The density of states near the Fermi level and work function of films that contain niobium

The table below lists the density of states near the Fermi level and work function of 15 films that contain niobium, all of which I calculated with PBEsol in CP2K. For the geometry of each crystal I used structures relaxed earlier with r2SCAN.

```
crystal         crystal structure    film  DOS within 0.2 eV of the Fermi level (states/eV per atom)  work function (eV)
Hf2NbVN4(010)                  Cm   4.7 Å                                                        0.6                3.65
Nb5W2(100)                 I4/mmm   4.8 Å                                                        0.8                3.79
TiNbCN(010)                  C2/m   4.6 Å                                                        0.5                3.96
NbSiC2(11-20)                 R3m   9.6 Å                                                        0.3                4.01
Nb2CN(100)                   Imm2   7.4 Å                                                        0.7                4.07
TaNbC2(010)                  C2/m   7.9 Å                                                        0.5                4.07
Nb2SbC(11-20)            P6_3/mmc   6.6 Å                                                        0.7                4.25
NbW2Mo3(100)                 C2/m  19.0 Å                                                        0.6                4.26
NbMo2(10-10)                P-3m1   3.9 Å                                                        1.2                4.32
NbAl5Ni2(100)              I4/mmm   3.9 Å                                                        0.6                4.42
Ta2NbP3(10-10)              P-62m  14.8 Å                                                        0.4                4.43
Ta2NbCN2(010)                Amm2   4.6 Å                                                        1.0                4.57
NbSi3C4(11-20)                R3m   4.7 Å                                                        0.2                4.65
NbWMo(010)                   Fmm2  11.3 Å                                                        0.8                4.73
NbNi4P2(001)             P4_2/mnm   8.8 Å                                                        0.8                4.77
```

I could not find any clear relation between the density of states near the Fermi level and the work function in this table. I split the table into the 3 crystals that contain molybdenum and the rest. The first group has a mean density of states near the Fermi level of 0.9 states/eV per atom, the second one of 0.6 states/eV per atom. At the top of the range for density of states near the Fermi level is NbMo2(10-10) with 1.2 states/eV per atom, and at the bottom is NbSi3C4(11-20) with 0.2 states/eV per atom.